### Table of surface energy and band gap for films with (001) faces

Listed here are 16 films with (001) faces and their surface energy and band gap, each value calculated by ABINIT 10.8.3 with PBE.

| crystal | crystal structure | film | surface energy (J/m²) | band gap (eV) |
|---|---|---|---|---|
| TlI(001) | rock salt | 3.6 Å | 0.10 | 2.70 |
| Ta(001) | bcc | 6.6 Å | 2.74 | 0.00 |
| TaNO(001) | P2_1/c | 7.7 Å | 1.53 | 1.95 |
| MgO(001) | rock salt | 4.3 Å | 0.89 | 3.33 |
| W2MoSi6(001) | C222 | 6.6 Å | 2.07 | 0.00 |
| KF(001) | rock salt | 13.6 Å | 0.18 | 5.17 |
| Zr2Ag(001) | I4/mmm | 18.2 Å | 2.29 | 0.00 |
| KBr(001) | rock salt | 10.1 Å | 0.11 | 4.26 |
| KI(001) | rock salt | 7.2 Å | 0.08 | 3.97 |
| Cs2CdF4(001) | I4/mmm | 14.9 Å | 0.11 | 4.08 |
| V4GaS8(001) | F-43m | 9.8 Å | 0.28 | 0.00 |
| ScN(001) | rock salt | 6.8 Å | 1.19 | 0.19 |
| BaS(001) | rock salt | 19.3 Å | 0.31 | 2.07 |
| ReP3(001) | Pnma | 12.9 Å | 1.91 | 0.00 |
| WSi2(001) | I4/mmm | 15.7 Å | 2.49 | 0.00 |
| Te(001) | Pm-3m | 12.8 Å | 0.14 | 0.00 |

Crystals with a higher surface energy mostly have a smaller band gap, with some exceptions. One exception: the surface energy of TaNO(001) is higher than that of Te(001), 1.53 J/m² against 0.14 J/m², yet its band gap, 1.95 eV, is larger than 0.00 eV.